This table collects calculated values of effective hole mass, bulk modulus, Young's modulus and Debye temperature for 10 crystals that contain arsenic. The calculations used PBEsol as implemented in the unnamed plane-wave code.

| crystal | structure | hole mass (mₑ) | bulk modulus (GPa) | Young's modulus (GPa) | elastic Debye temperature (K) |
|---|---|---|---|---|---|
| Mg2GeSnAs4 | I-4 | 0.1 | 54 | 60.47 | 260 |
| Al3InSb3As | R3m | 0.2 | 54 | 72.24 | 268 |
| Al3In3SbAs3P2 | P31m | 0.2 | 64 | 81.01 | 297 |
| AlGaIn2As2P2 | Fmm2 | 0.1 | 69 | 91.30 | 318 |
| Al2Ga2InAs5 | Imm2 | 0.1 | 67 | 94.73 | 323 |
| Al2SbAs | Pmn2_1 | 0.3 | 62 | 85.24 | 324 |
| Al3Ga2As5 | R3m | 0.2 | 71 | 103.03 | 359 |
| BeCdSi2As4 | I-4 | 0.2 | 74 | 107.27 | 361 |
| AlGaAsP | Pm | 0.2 | 78 | 113.17 | 403 |
| Al3BAs2P2 | Fmm2 | 0.3 | 92 | 134.81 | 499 |

The Debye temperature is highest for Al3BAs2P2 (499 K). It is lowest for Mg2GeSnAs4 (260 K). Crystals with a higher Young's modulus tend to have a higher Debye temperature as well. The tendency does not hold for AlGaIn2As2P2 and Al2SbAs. Although the Young's modulus is higher for AlGaIn2As2P2, at 91.30 GPa compared with 85.24 GPa, its Debye temperature of 318 K is lower than the 324 K of Al2SbAs.